# Results for films that contain oxygen: band gap and electron affinity

This table covers 6 films that contain oxygen. Their band gap and electron affinity come from rVV10 calculations run in VASP 6.6.1. Structures come from a prior relaxation with r2SCAN.

| crystal | crystal structure | film | band gap (eV) | electron affinity (eV) |
|---|---|---|---|---|
| SrSO3(010) | P2_1/m | 10.5 Å | 4.0 | 1.93 |
| ThGeO4(110) | I4_1/amd | 12.8 Å | 3.4 | 3.80 |
| LiInO2(110) | I4_1/amd | 6.1 Å | 1.6 | 4.09 |
| HfTiO4(010) | P2_12_12 | 7.6 Å | 2.5 | 4.10 |
| In2O3(0001) | R-3c | 7.3 Å | 1.5 | 5.14 |
| Ba2SnPbO6(100) | I4/m | 11.8 Å | 0.2 | 5.81 |

Where the band gap is larger, the electron affinity is usually smaller. HfTiO4(010) and LiInO2(110) run against this tendency: HfTiO4(010) has the larger band gap (2.5 eV against 1.6 eV), yet its electron affinity is larger, 4.10 eV against 4.09 eV. At 5.81 eV, the electron affinity of Ba2SnPbO6(100) is the largest in the set, and at 1.93 eV, that of SrSO3(010) is the smallest.